Change in volume per atom and distance to the site's neighbours of cadmium-doped crystals

Below are 16 cadmium-doped crystals. For each one, the table shows the change in volume per atom and distance to the site's neighbours that come out of our PET-OMat-S calculations in UPET 0.3.1.

<table>
<tr><th>crystal</th><th>crystal structure</th><th>defect</th><th>change in volume (%)</th><th>mean distance to neighbours (Å)</th></tr>
<tr><td>YAlO3</td><td>Pnma</td><td>Cd-doped, cell of 40 atoms</td><td>4.89</td><td>2.205</td></tr>
<tr><td>InSe</td><td>rock salt</td><td>Cd-doped, cell of 32 atoms</td><td>−0.64</td><td>2.911</td></tr>
<tr><td>Al2SiO5</td><td>Pnma</td><td>Cd-doped, cell of 32 atoms</td><td>6.41</td><td>2.207</td></tr>
<tr><td>MgZn2O3</td><td>Cm</td><td>Cd-doped, cell of 36 atoms</td><td>1.82</td><td>2.198</td></tr>
<tr><td>BP</td><td>zinc blende</td><td>Cd-doped, cell of 54 atoms</td><td>3.47</td><td>2.321</td></tr>
<tr><td>CaTaAlO5</td><td>C2/c</td><td>Cd-doped, cell of 32 atoms</td><td>4.93</td><td>2.118</td></tr>
<tr><td>Sc2InN3</td><td>P-3m1</td><td>Cd-doped, cell of 36 atoms</td><td>1.01</td><td>2.402</td></tr>
<tr><td>BaCu2O2</td><td>I4_1/amd</td><td>Cd-doped, cell of 30 atoms</td><td>2.08</td><td>2.190</td></tr>
<tr><td>AlGa2As3</td><td>P3m1</td><td>Cd-doped, cell of 36 atoms</td><td>1.17</td><td>2.622</td></tr>
<tr><td>SnSe</td><td>rock salt</td><td>Cd-doped, cell of 32 atoms</td><td>−0.77</td><td>2.962</td></tr>
<tr><td>AlGa4InP6</td><td>R3</td><td>Cd-doped, cell of 24 atoms</td><td>1.90</td><td>2.533</td></tr>
<tr><td>LiZn</td><td>Fd-3m</td><td>Cd-doped, cell of 32 atoms</td><td>2.00</td><td>2.772</td></tr>
<tr><td>NbN</td><td>WC type</td><td>Cd-doped, cell of 36 atoms</td><td>0.99</td><td>2.374</td></tr>
<tr><td>GaAlAs2</td><td>R3m</td><td>Cd-doped, cell of 28 atoms</td><td>1.47</td><td>2.628</td></tr>
<tr><td>Al3Ga5N8</td><td>Cm</td><td>Cd-doped, cell of 32 atoms</td><td>2.48</td><td>2.173</td></tr>
<tr><td>AlIn2Sb3</td><td>P3m1</td><td>Cd-doped, cell of 24 atoms</td><td>1.08</td><td>2.847</td></tr>
</table>

Distance to the site's neighbours and change in volume per atom tend to pull in opposite directions here: a larger distance to the site's neighbours usually comes with a smaller change in volume per atom. Compare Cd-doped LiZn with Cd-doped NbN. With 2.772 Å against 2.374 Å, Cd-doped LiZn has the larger distance to the site's neighbours, yet its change in volume per atom of 2.00 % comes out larger than the 0.99 % we find for Cd-doped NbN.